# Films that contain palladium compared by mean nearest-neighbour distance and surface energy

This table gives mean nearest-neighbour distance and surface energy for 10 films that contain palladium. None of these values are measured. They come from MACE-MPA-0 calculations carried out in MACE.

| crystal | crystal structure | film | mean nearest-neighbour distance (Å) | surface energy (J/m²) |
|---|---|---|---|---|
| HfPdSi(010) | Pnma | 5.8 Å | 2.53 | 2.084 |
| NiPd(110) | P4/mmm | 11.3 Å | 2.58 | 1.802 |
| Ni3Pd(110) | Pmmm | 8.3 Å | 2.48 | 1.801 |
| Pd2Pt3(001) | C2/m | 4.4 Å | 2.70 | 1.752 |
| NiPdSi2(100) | P2_1 | 9.1 Å | 2.37 | 1.047 |
| AuPdSn8(010) | C222 | 17.3 Å | 2.82 | 0.346 |
| Co4Pd(010) | Immm | 3.5 Å | 2.40 | 2.215 |
| NiPdBi2(11-20) | P-3m1 | 8.5 Å | 2.67 | 0.674 |
| AgAu2Pd(11-20) | P-6m2 | 7.2 Å | 2.79 | 1.017 |
| InPd(110) | CsCl type | 9.2 Å | 2.80 | 0.660 |

Crystals with a larger mean nearest-neighbour distance mostly have a lower surface energy, though this is a tendency and not a strict rule. The trend does not hold for HfPdSi(010) and NiPdSi2(100). The mean nearest-neighbour distance is 2.53 Å for HfPdSi(010) and 2.37 Å for NiPdSi2(100), while the surface energy is 2.084 J/m² and 1.047 J/m² respectively, so the surface energy of HfPdSi(010) is higher. Looking at the mean nearest-neighbour distance column, the largest value is 2.82 Å for AuPdSn8(010) and the smallest is 2.37 Å for NiPdSi2(100).